Sheets that contain sulfur: calculated electron affinity and ionisation energy

This table collects the calculated electron affinity and ionisation energy of 17 sheets that contain sulfur. GPAW 26.7.0 serves for all calculations, which use HSE06@PBE. The geometries stem from an earlier relaxation at the PBEsol level.

| crystal | electron affinity (eV) | ionisation energy (eV) |
|---|---|---|
| ZrSn2S6 | 5.3 | 7.178 |
| ZrSnS4 | 6.0 | 7.118 |
| GaInS2 | 3.9 | 6.902 |
| HfSn3Se6S2 | 5.6 | 6.568 |
| ZrHf2SeS5 | 4.7 | 6.546 |
| Hf2SeS3 | 4.8 | 6.409 |
| Bi4Sb2S9 | 5.0 | 6.251 |
| Zr2Hf2Se5S3 | 4.7 | 6.138 |
| Bi4Sb2TeS8 | 4.9 | 6.110 |
| CaAl2S4 | 3.2 | 6.035 |
| MgAl2S4 | 2.8 | 6.025 |
| AlHS2 | 3.1 | 6.005 |
| BeAl2S4 | 3.0 | 5.763 |
| Sb2SeS2 | 4.0 | 5.459 |
| HgBiSeS2 | 4.0 | 5.411 |
| As4Te3S3 | 4.5 | 4.908 |
| Pb2SeS | 2.8 | 4.661 |

With 7.178 eV, ZrSn2S6 reaches the highest ionisation energy of the set. Pb2SeS marks the other end with 4.661 eV. The ionisation energy and the electron affinity follow a common trend: where the ionisation energy is higher, the electron affinity is usually larger too. The trend does not hold for GaInS2 and Bi4Sb2TeS8. Although the ionisation energy of GaInS2 is higher (6.902 eV against 6.110 eV), its electron affinity is smaller (3.9 eV against 4.9 eV).